**Computed work function, net spin moment per atom and density of states near the Fermi level of films with (111) faces**

For 6 films with (111) faces, the table reports the work function, net spin moment per atom and density of states near the Fermi level. These are calculated values: the unnamed code was used with r2SCAN throughout. Before these calculations, all structures were relaxed with a different method, PBE.

| crystal | crystal structure | film | work function (eV) | net moment per atom (μB) | DOS within 0.2 eV of the Fermi level (states/eV per atom) |
|---|---|---|---|---|---|
| Ni3Pt(111) | Cu3Au type | 8.4 Å | 4.834 | 0.748 | 0.95 |
| MnPt3(111) | Cu3Au type | 9.1 Å | 5.119 | 1.214 | 0.87 |
| MnNi6Pt(111) | – | 8 Å, Mn at the surface | 4.996 | 1.096 | 0.86 |
| GaFe3(111) | Cu3Au type | 8.4 Å | 4.706 | 1.933 | 0.69 |
| Fe3Ge(111) | Cu3Au type | 10.5 Å | 4.696 | 1.938 | 0.72 |
| FeNi6Pt(111) | – | 8 Å, Fe at the surface | 5.098 | 1.040 | 0.76 |

The net spin moment per atom and the density of states near the Fermi level tend to run in opposite directions here: a larger net spin moment per atom usually comes with a lower density of states near the Fermi level. Not every pair follows the trend. MnPt3(111), whose net spin moment per atom is larger than that of FeNi6Pt(111) (1.214 μB versus 1.040 μB), has a density of states near the Fermi level of 0.87 states/eV per atom, which is higher than the 0.76 states/eV per atom found for FeNi6Pt(111). If the table is split into the 3 crystals that contain nickel and the rest, the mean net spin moment per atom is 0.961 μB for the first group and 1.695 μB for the second. The largest net spin moment per atom in the table belongs to Fe3Ge(111), at 1.938 μB. The smallest belongs to Ni3Pt(111), at 0.748 μB.